Band gap and electron affinity of sheets that contain tellurium

We consider 9 sheets that contain tellurium. Their band gap and electron affinity were calculated at the HSE06 level with VASP and are listed in the table. Relaxation of the crystal structures had been carried out earlier, with r2SCAN+rVV10.

| crystal | form | band gap (eV) | electron affinity (eV) |
|---|---|---|---|
| Ge2TeSe | single layer | 1.3 | 3.2 |
| Ge4TeSe3 | 2 layers | 1.5 | 3.4 |
| WTe2 | 3 layers | 1.4 | 3.6 |
| GeBi2Te4 | single layer | 1.4 | 4.1 |
| SnSb2Te4 | single layer | 0.9 | 4.2 |
| PbSb2Te4 | single layer | 1.1 | 4.2 |
| PbBi2Te4 | 2 layers | 1.1 | 4.3 |
| SnBiSbTe4 | 2 layers | 0.7 | 4.3 |
| Bi4Sb2Te8S | single layer | 1.1 | 4.4 |

The electron affinity ranges from 3.2 eV for Ge2TeSe to 4.4 eV for Bi4Sb2Te8S. Crystals with a larger band gap tend to have a smaller electron affinity, although the trend is not strict. PbBi2Te4 runs against this trend. Its band gap is larger than that of SnSb2Te4 (1.1 eV against 0.9 eV), yet its electron affinity is larger (4.3 eV against 4.2 eV). Averaged over the 3 crystals that contain germanium, the electron affinity is 3.6 eV. For the remaining crystals, the average is 4.2 eV.